### Electron affinity, surface energy relative to the bulk and H2, ionisation energy and minimum direct gap of films with (001) faces

For 6 films with (001) faces, we calculated the electron affinity, surface energy relative to the bulk and H2, ionisation energy and minimum direct gap with PBE in GPAW, and the results are collected in the table below.

\begin{tabular}{lrrrrrr}
\hline
crystal & crystal structure & film & electron affinity (eV) & surface energy against bulk and H2 (J/m²) & ionisation energy (eV) & minimum direct gap (eV) \\
\hline
Si2Ge(001) & C2/c & 12.9 Å, H-capped & 3.757 & 0.2 & 4.468 & 0.8 \\
SiGe(001) & Pnma & 6.8 Å, H-capped & 3.613 & 0.2 & 4.557 & 1.0 \\
Si(001) & diamond & 20.5 Å, H-capped & 3.972 & 0.5 & 4.826 & 0.9 \\
Si3Ge(001) & C2/m & 20.0 Å, H-capped & 3.822 & 0.5 & 4.606 & 1.0 \\
Ge(001) & diamond & 14.4 Å, H-capped & 4.031 & 0.6 & 4.583 & 0.6 \\
Sn(001) & diamond & 11.6 Å, H-capped & 4.522 & 0.6 & 4.837 & 0.3 \\
\hline
\end{tabular}

At 4.837 eV, the ionisation energy of Sn(001) is the highest in the table. That of Si2Ge(001), 4.468 eV, is the lowest. Across the table, electron affinity and ionisation energy broadly rise together. For Si2Ge(001) and SiGe(001), the trend does not hold: the electron affinity is 3.757 eV for Si2Ge(001) and 3.613 eV for SiGe(001), whereas the ionisation energy is 4.468 eV and 4.557 eV, respectively, so the ionisation energy of Si2Ge(001) is lower.